**Formation energy, elastic constant C44 and elastic constant C11 of crystals that contain lead**

Calculations with rev-vdW-DF2, performed in VASP, provide the formation energy, elastic constant C44 and elastic constant C11 of the 10 crystals that contain lead tabulated below.

| crystal | structure | formation energy (eV/atom) | C44 (GPa) | C11 (GPa) |
|---|---|---|---|---|
| GePbC2 | P-6m2 | 1.62 | 11.69 | 271.95 |
| Ag2PbPI | P3m1 | -0.15 | 15.70 | 67.60 |
| SnPbBr4 | R-3m | -1.07 | 7.19 | 29.25 |
| ZrPbBr6 | P312 | -1.48 | 3.29 | 21.23 |
| Ag2PbBiI | P3m1 | -0.04 | 3.29 | 43.12 |
| GePbBr6 | P312 | -0.82 | 0.49 | 16.71 |
| TiPbBr6 | P312 | -1.32 | 3.14 | 23.11 |
| SnPbBr6 | P312 | -0.97 | 1.27 | 17.24 |
| GePbO2 | P4/nmm | -1.18 | 19.68 | 82.72 |
| SnPbO2 | P4/nmm | -1.34 | 20.40 | 78.41 |

- The highest elastic constant C44 in the table belongs to SnPbO2 (20.40 GPa), whereas the lowest elastic constant C44 is found for GePbBr6 (0.49 GPa).
- The elastic constant C11 and the elastic constant C44 show a broad tendency to go together. Crystals with a higher elastic constant C11 mostly also have a higher elastic constant C44.
- The trend does not hold for all pairs. The elastic constant C11 of GePbC2 is higher than that of SnPbO2 (271.95 GPa against 78.41 GPa), but its elastic constant C44 is lower (11.69 GPa against 20.40 GPa).